Crystals of space group Cmmm compared by formation energy, density and mean nearest-neighbour distance

This table gives the formation energy, density and mean nearest-neighbour distance of 14 crystals of space group Cmmm. The figures were calculated, using PBE within CP2K. The mean atomic mass in the table is not a calculated result. It follows directly from the chemical formula. As a rule, PBE yields slightly larger volumes than measurement, and correspondingly slightly lower densities. Bear in mind that such calculations say nothing about whether each of these crystals can be made. Some are known only on paper.

```
crystal	formation energy (eV/atom)	mean atomic mass (u)	density (g/cm³)	mean nearest-neighbour distance (Å)
NbWSe4	-0.35	98.8	7.195	2.5333
HfNb3Se8	-0.78	90.7	6.142	2.5577
HfTiSi2	-0.48	70.6	7.265	2.6369
NbWS4	-0.71	67.5	5.766	2.3976
Y4TeSeO4	-3.01	62.6	5.550	2.4695
Ge4SeS3	-0.24	58.2	4.634	2.7345
Re2MoO9	-1.74	51.0	5.702	1.8764
W2SO9	-1.41	45.3	5.646	1.7834
Zr2HfTiO8	-3.31	44.7	5.998	2.0358
ZrTi2NbN4	-1.57	42.0	6.520	2.1917
Al4NiCu	-0.22	38.4	4.032	2.4779
Ti4CN3	-1.60	30.7	5.226	2.1272
ZrTi3O8	-3.08	30.2	4.464	1.9750
Si3SnO8	-2.16	27.6	5.001	1.8231
```

As a general trend, a crystal with a higher mean atomic mass tends to have a higher density too. One case running against this is Y4TeSeO4, whose mean atomic mass (62.6 u) exceeds that of ZrTi2NbN4 (42.0 u) while its density (5.550 g/cm³) is lower than that of ZrTi2NbN4 (6.520 g/cm³).

Y4TeSeO4 has heavier atoms than ZrTi2NbN4 and is nonetheless the less dense of the two. This is explained fully by the volume per atom, 18.74 Å³ for Y4TeSeO4 compared with 10.69 Å³ for ZrTi2NbN4, since density is mean atomic mass divided by that volume. Of the crystals listed, HfTiSi2 has the highest density (7.265 g/cm³) and Al4NiCu the lowest (4.032 g/cm³).